### Crystals of space group I4/mmm that contain germanium compared by lattice parameter a and Fermi velocity

This table gives the lattice parameter a and Fermi velocity of 8 crystals of space group I4/mmm that contain germanium. The figures were calculated, using r2SCAN within GPAW.

| crystal | a (Å) | mean Fermi velocity (×10⁵ m/s) |
|---|---|---|
| SiGe2 | 3.234 | 11.7 |
| MoGe2 | 3.316 | 4.2 |
| WGe2 | 3.323 | 4.7 |
| TiGe2 | 3.355 | 4.7 |
| TaGe2 | 3.379 | 8.4 |
| NbGe2 | 3.381 | 7.5 |
| PtGe2 | 3.628 | 7.1 |
| CaGe2 | 4.285 | 5.9 |

The largest lattice parameter a in the table belongs to CaGe2, at 4.285 Å, and the smallest to SiGe2, at 3.234 Å. Knowing the lattice parameter a of a crystal here tells us little about its Fermi velocity. Compare TiGe2 and TaGe2: their lattice parameters a are almost equal, at 3.355 Å and 3.379 Å, whereas their Fermi velocities differ markedly, at 4.7 ×10⁵ m/s and 8.4 ×10⁵ m/s.